### Calculated minimum optical phonon frequency, lattice parameter a and Fermi velocity for crystals with the half-Heusler structure

For 9 crystals with the half-Heusler structure I computed the minimum optical phonon frequency, lattice parameter a and Fermi velocity with LDA in the unnamed plane-wave code, and the results are collected in the table below.

| crystal | min. optical phonon at Γ (cm⁻¹) | a (Å) | mean Fermi velocity (×10⁵ m/s) |
|---|---|---|---|
| NiPdSi | 217 | 5.4794 | 7.200 |
| NiPtSi | 193 | 5.5055 | 7.072 |
| NiSiAs | 190 | 5.5804 | 5.837 |
| GaNiAs | 177 | 5.6100 | 7.139 |
| PtGeAs | 166 | 5.9988 | 7.839 |
| ScPdSn | 160 | 6.2608 | 3.286 |
| NiGeAs | 156 | 5.6882 | 6.226 |
| PdGeAs | 136 | 5.9785 | 7.278 |
| YPdSn | 132 | 6.4910 | 2.629 |

As a rough rule in this table, the lattice parameter a is smaller for crystals whose minimum optical phonon frequency is higher, although not every pair follows it. One pair that goes against the trend is PtGeAs and NiGeAs. The minimum optical phonon frequency is 166 cm⁻¹ for PtGeAs and 156 cm⁻¹ for NiGeAs, while the lattice parameter a is 5.9988 Å and 5.6882 Å, so the lattice parameter a of PtGeAs is larger despite its higher minimum optical phonon frequency.

ScPdSn versus PdGeAs breaks the pattern too. Although ScPdSn is the one with the higher minimum optical phonon frequency (160 cm⁻¹, where PdGeAs has 136 cm⁻¹), its lattice parameter a is larger, with 6.2608 Å for ScPdSn compared with 5.9785 Å for PdGeAs. NiPdSi has the highest minimum optical phonon frequency in the table at 217 cm⁻¹, while YPdSn has the lowest at 132 cm⁻¹.